**Band gaps of crystals that contain strontium**

What follows is a table of band gaps for 12 crystals that contain strontium, computed with PBEsol in PySCF 2.15.1. The crystal structures had been relaxed with r2SCAN before these calculations. The column for mean atomic mass doesn't depend on the calculations at all, only on the formula.

```
crystal	structure	mean atomic mass (u)	band gap (eV)
SrMg2AsP	P3m1	48.43	1.58
SrSnS3	cubic perovskite	60.50	0.00
SrTiO3	I4/mcm	36.70	1.81
Sr2NbRuO6	P4/mmm	46.52	0.00
SrCa2P2	P-3m1	45.94	1.63
SrHfO3	I4/mcm	62.82	4.04
SrCa2Sb2	P-3m1	82.26	1.13
Sr2HfTiO6	I4/m	49.76	2.64
SrCaZr2O6	Cmmm	40.61	3.19
SrSnO3	Imma	50.87	1.72
SrSnO3	cubic perovskite	50.87	1.10
Sr2HfPbO6	Fm-3m	65.69	2.61
```

The mean atomic mass of Sr2NbRuO6 (46.52 u) is close to that of SrCa2P2 (45.94 u). Their band gap, however, is 0.00 eV and 1.63 eV respectively. There's no obvious connection between mean atomic mass and band gap in these numbers. The 3 crystals that contain hafnium have a mean band gap of 3.10 eV, the others one of 1.35 eV.